# Crystals with the rock-salt structure: formation energy and mean nearest-neighbour distance

For 10 crystals with the rock-salt structure, the formation energy and mean nearest-neighbour distance were calculated with LDA, using VASP. The results are given in the following table. The mean atomic mass requires no calculation of the kind described here. It is fixed by the formula.

```json
[
  {"crystal": "BAs", "formation energy (eV/atom)": 0.8334, "mean atomic mass (u)": 42.87, "mean nearest-neighbour distance (Å)": 2.28},
  {"crystal": "SiC", "formation energy (eV/atom)": 0.4089, "mean atomic mass (u)": 20.05, "mean nearest-neighbour distance (Å)": 2.01},
  {"crystal": "GaSi", "formation energy (eV/atom)": 0.2561, "mean atomic mass (u)": 48.90, "mean nearest-neighbour distance (Å)": 2.56},
  {"crystal": "RuSi", "formation energy (eV/atom)": 0.0333, "mean atomic mass (u)": 64.58, "mean nearest-neighbour distance (Å)": 2.41},
  {"crystal": "AgSe", "formation energy (eV/atom)": -0.0312, "mean atomic mass (u)": 93.42, "mean nearest-neighbour distance (Å)": 2.68},
  {"crystal": "CoP", "formation energy (eV/atom)": -0.1837, "mean atomic mass (u)": 44.95, "mean nearest-neighbour distance (Å)": 2.27},
  {"crystal": "InSe", "formation energy (eV/atom)": -0.4507, "mean atomic mass (u)": 96.90, "mean nearest-neighbour distance (Å)": 2.88},
  {"crystal": "ZrSi", "formation energy (eV/atom)": -0.7559, "mean atomic mass (u)": 59.65, "mean nearest-neighbour distance (Å)": 2.66},
  {"crystal": "TbAs", "formation energy (eV/atom)": -1.5010, "mean atomic mass (u)": 116.93, "mean nearest-neighbour distance (Å)": 2.85},
  {"crystal": "TiN", "formation energy (eV/atom)": -2.1914, "mean atomic mass (u)": 30.94, "mean nearest-neighbour distance (Å)": 2.09}
]
```

In general, the mean atomic mass is higher where the mean nearest-neighbour distance is larger. BAs and CoP do not follow the tendency. The mean nearest-neighbour distance is 2.28 Å for BAs and 2.27 Å for CoP, so larger for BAs, while the mean atomic mass of BAs (42.87 u) is lower than that of CoP (44.95 u). Of all entries, InSe has the largest mean nearest-neighbour distance (2.88 Å) and SiC the smallest (2.01 Å).